# Crystals that contain calcium: band gaps

I run r2SCAN calculations in VASP 6.6.1 for 10 crystals that contain calcium, and the table shows the resulting band gaps. I include the mean atomic mass for comparison, but it comes straight from the formula, not from the calculations.

```json
[
  {"crystal": "Ca3WO6 (P2_1/c)", "band gap (eV)": 3.6, "mean atomic mass (u)": 40},
  {"crystal": "Ca2AuSb (Heusler)", "band gap (eV)": 0.5, "mean atomic mass (u)": 100},
  {"crystal": "Ca2LiPt (R3m)", "band gap (eV)": 0.0, "mean atomic mass (u)": 71},
  {"crystal": "CaTaPd4P4 (C2/m)", "band gap (eV)": 0.0, "mean atomic mass (u)": 77},
  {"crystal": "CaZnF4 (P4/mmm)", "band gap (eV)": 5.0, "mean atomic mass (u)": 30},
  {"crystal": "CaMgO2 (Pmmn)", "band gap (eV)": 5.0, "mean atomic mass (u)": 24},
  {"crystal": "Ca2SeS (P-4m2)", "band gap (eV)": 3.5, "mean atomic mass (u)": 48},
  {"crystal": "CaSnO3 (Amm2)", "band gap (eV)": 2.3, "mean atomic mass (u)": 41},
  {"crystal": "CaGe2 (P6_3mc)", "band gap (eV)": 0.0, "mean atomic mass (u)": 62},
  {"crystal": "CaHF (P4_222)", "band gap (eV)": 3.8, "mean atomic mass (u)": 20}
]
```

Of the crystals in the table, 3 contain oxygen. Their mean band gap is 3.6 eV, against 1.8 eV for the others. As a rule, though not a strict one, a crystal with a higher mean atomic mass has a smaller band gap. Against this tendency, Ca2AuSb has a higher mean atomic mass than Ca2LiPt (100 u against 71 u) and yet a larger band gap (0.5 eV against 0.0 eV).